# Ionisation energy and minimum direct gap of films with (110) faces

Here we give calculated ionisation energy and minimum direct gap for 16 films with (110) faces. All values come from r2SCAN+rVV10 runs in VASP. The structures had been relaxed beforehand with r2SCAN.

\begin{tabular}{lrrrr}
\hline
crystal & crystal structure & film & ionisation energy (eV) & minimum direct gap (eV) \\
\hline
ZnS(110) & zinc blende & 7.6 Å & 6.33 & 2.98 \\
TaC(110) & zinc blende & 6.8 Å & 4.39 & 0.33 \\
BN(110) & zinc blende & 7.6 Å & 6.84 & 3.71 \\
GaInS3(110) & C2/m & 11.0 Å & 5.76 & 0.49 \\
Mg2SeS(110) & P4/mmm & 8.0 Å & 5.76 & 2.94 \\
PbTe(110) & rock salt & 11.4 Å & 4.72 & 0.71 \\
AlN(110) & zinc blende & 6.2 Å & 5.95 & 3.20 \\
MgSiAs2(110) & I-42d & 4.2 Å & 5.64 & 1.51 \\
Rb2ICl(110) & P4/mmm & 14.6 Å & 5.39 & 4.27 \\
HgSe(110) & zinc blende & 17.4 Å & 5.48 & 0.30 \\
BP(110) & zinc blende & 9.6 Å & 5.80 & 1.78 \\
PbSe(110) & rock salt & 13.2 Å & 4.81 & 1.18 \\
LaVO4(110) & I4\_1/amd & 10.5 Å & 7.42 & 3.21 \\
SiGe(110) & zinc blende & 21.8 Å, H-capped & 4.52 & 0.98 \\
ZrSiO4(110) & I4\_1/amd & 9.4 Å & 8.15 & 4.84 \\
HgS(110) & zinc blende & 16.7 Å & 5.75 & 0.49 \\
\hline
\end{tabular}

- The largest minimum direct gap in the table belongs to ZrSiO4(110) (4.84 eV), the smallest to HgSe(110) (0.30 eV).
- Looking across the table, minimum direct gap and ionisation energy mostly move together, a larger minimum direct gap usually meaning a higher ionisation energy.
- Rb2ICl(110) runs against this trend: its minimum direct gap is larger than that of BP(110) (4.27 eV against 1.78 eV), yet its ionisation energy, at 5.39 eV, is lower than the 5.80 eV of BP(110).